Calculated band gap and density across crystals that contain oxygen

The band gap and density of 11 crystals that contain oxygen fill the table below. None of these numbers is measured. SIESTA computes them all with LDA.

| crystal | band gap (eV) | density (g/cm³) |
|---|---|---|
| NaZnCO3F (P-6m2) | 2.292 | 3.7 |
| Nb2O5 (Pbam) | 2.413 | 3.9 |
| Ta2NbWO8 (Pmmm) | 0.000 | 9.4 |
| Na2O (antifluorite) | 2.135 | 2.6 |
| CdTiO3 (Pmc2_1) | 2.242 | 6.5 |
| WO3 (Cmcm) | 0.950 | 7.1 |
| MgTiO3 (P4mm) | 2.663 | 3.4 |
| BaSrTi2O6 (P4mm) | 1.779 | 5.8 |
| Ga3In3WO12 (R3) | 2.157 | 7.3 |
| Pd2PbO3 (Cmmm) | 0.000 | 9.2 |
| Ca2In2O5 (C2/c) | 1.042 | 5.4 |

Where the density is higher, the band gap tends to be smaller. The trend does not hold for Nb2O5 and Na2O. The density of Nb2O5 (3.9 g/cm³) exceeds that of Na2O (2.6 g/cm³), while the band gap of Nb2O5 (2.413 eV) is larger than the 2.135 eV of Na2O. On average, the density comes to 7.9 g/cm³ for the 3 crystals that contain tungsten and to 5.1 g/cm³ for the rest.

Some of these crystals exist only on paper, and calculations of this kind do not reveal which of them can be made.